Comparison of crystals of space group R-3m by band gap, maximum zone-centre phonon frequency without LO shift, volume per atom and density

We calculate band gap, maximum zone-centre phonon frequency without LO shift, volume per atom and density for 15 crystals of space group R-3m with r2SCAN+rVV10, using VASP 6.6.1, and list them below.

| crystal | band gap (eV) | max. phonon at Γ, no LO shift (cm⁻¹) | volume per atom (Å³) | density (g/cm³) |
|---|---|---|---|---|
| NiCl2 | 2.133 | 277 | 19.5 | 3.675 |
| HfBrN | 2.114 | 621 | 18.2 | 8.277 |
| AlS | 1.645 | 502 | 21.8 | 2.247 |
| NiBr2 | 1.593 | 223 | 23.4 | 5.170 |
| Sc2Se3 | 1.510 | 297 | 24.3 | 4.476 |
| InS | 1.175 | 297 | 26.4 | 4.613 |
| In2S3 | 0.950 | 297 | 22.4 | 4.824 |
| As2S3 | 0.949 | 347 | 20.3 | 4.025 |
| Bi2Te2S | 0.562 | 202 | 31.9 | 7.335 |
| Sb2S3 | 0.525 | 293 | 24.3 | 4.642 |
| As | 0.000 | 261 | 21.9 | 5.671 |
| NbO2 | 0.000 | 552 | 11.5 | 6.010 |
| NbSe2 | 0.000 | 309 | 22.6 | 6.138 |
| TaS2 | 0.000 | 381 | 19.9 | 6.812 |
| NbS2 | 0.000 | 401 | 19.9 | 4.359 |

The maximum zone-centre phonon frequency without LO shift is highest for HfBrN, at 621 cm⁻¹, and lowest for Bi2Te2S, at 202 cm⁻¹. Sorting by volume per atom roughly reverses the order by maximum zone-centre phonon frequency without LO shift: the larger the volume per atom, the lower the maximum zone-centre phonon frequency without LO shift, on the whole. Compare NbSe2 with NiCl2: the volume per atom of NbSe2 is larger at 22.6 Å³ (against 19.5 Å³), but its maximum zone-centre phonon frequency without LO shift of 309 cm⁻¹ is higher than the 277 cm⁻¹ of NiCl2. The series NbO2 552 cm⁻¹, NbS2 401 cm⁻¹, NbSe2 309 cm⁻¹ shows the maximum zone-centre phonon frequency without LO shift decreasing steadily down the group.